The table lists density, density of states near the Fermi level and mean nearest-neighbour distance for 11 crystals that contain barium, calculated with r2SCAN in the unnamed plane-wave code. The column of mean atomic mass needs no calculation, since the formula fixes it.

```
crystal	density (g/cm³)	DOS within 0.2 eV of the Fermi level (states/eV per atom)	mean nearest-neighbour distance (Å)	mean atomic mass (u)
Ba2AuPtAs2 (P-6m2)	8.4	0.29	2.849	136
BaNiCu2 (R3m)	6.5	0.55	2.557	81
Ba2Cu3O5 (Cmmm)	6.1	0.32	2.076	55
BaPtSb (P-6m2)	8.4	0.62	2.963	151
BaCuRuAs2 (I-4m2)	7.0	0.67	2.634	90
BaSrOsO4 (I4mm)	7.8	0.42	2.170	68
BaSb2 (P2_1/m)	5.8	0.10	3.126	127
Ba3O (P6_3/mcm)	4.1	1.30	2.755	107
BaNaTi2O6 (P4/mmm)	4.8	0.49	2.128	35
BaNb2PbO6 (P4/mmm)	7.7	0.30	2.205	63
BaZnGaPt (R3m)	7.9	0.45	2.759	117
```

In this set, the density of states near the Fermi level does not follow the density in any clear way. Of all entries, Ba3O has the highest density of states near the Fermi level, at 1.30 states/eV per atom, and BaSb2 the lowest, at 0.10 states/eV per atom. Calculations of this kind do not show whether all of these crystals can be made, and some exist only on paper.